Poisson's ratio, heat capacity at 300 K and mean nearest-neighbour distance of crystals of space group P-43m that contain nitrogen

For 14 crystals of space group P-43m that contain nitrogen, the Poisson's ratio, heat capacity at 300 K and mean nearest-neighbour distance were calculated with PET-OMAD-S. The program used was UPET. The table below shows the results.

```
crystal  Poisson's ratio  isobaric heat capacity at 300 K (J/(K·mol of atoms))  mean nearest-neighbour distance (Å)
In4As3N           0.3090                                                 23.12                                2.386
Ga4As3N           0.2654                                                 22.56                                2.197
In4SbN3           0.3507                                                 21.77                                2.294
In4AsN3           0.3480                                                 21.30                                2.252
Al4As3N           0.2880                                                 21.14                                2.163
Ga4SbN3           0.2882                                                 21.13                                2.102
Ga4PN3            0.2660                                                 19.55                                2.032
Al4PN3            0.3025                                                 17.58                                1.994
B4As3N            0.1889                                                 16.59                                1.831
Ga3BN4            0.2597                                                 16.23                                1.746
Al3BN4            0.2114                                                 14.31                                1.735
ScB3N4            0.2874                                                 13.61                                1.689
B4AsN3            0.1903                                                 12.68                                1.689
GaB3N4            0.2029                                                 11.80                                1.647
```

When the crystals are compared by mean nearest-neighbour distance, those with a larger mean nearest-neighbour distance mostly also have a higher heat capacity at 300 K. Compare In4SbN3 and Ga4As3N. In4SbN3 has the larger mean nearest-neighbour distance, 2.294 Å against 2.197 Å. Its heat capacity at 300 K, however, is lower: 21.77 J/(K·mol of atoms) against 22.56 J/(K·mol of atoms). Consider the series B4As3N 16.59 J/(K·mol of atoms), Al4As3N 21.14 J/(K·mol of atoms), Ga4As3N 22.56 J/(K·mol of atoms), In4As3N 23.12 J/(K·mol of atoms). One element is replaced by the next one down the same group, and each time the heat capacity at 300 K increases. If we take the 6 crystals that contain boron, their average heat capacity at 300 K is 14.20 J/(K·mol of atoms). The remaining crystals average 21.02 J/(K·mol of atoms).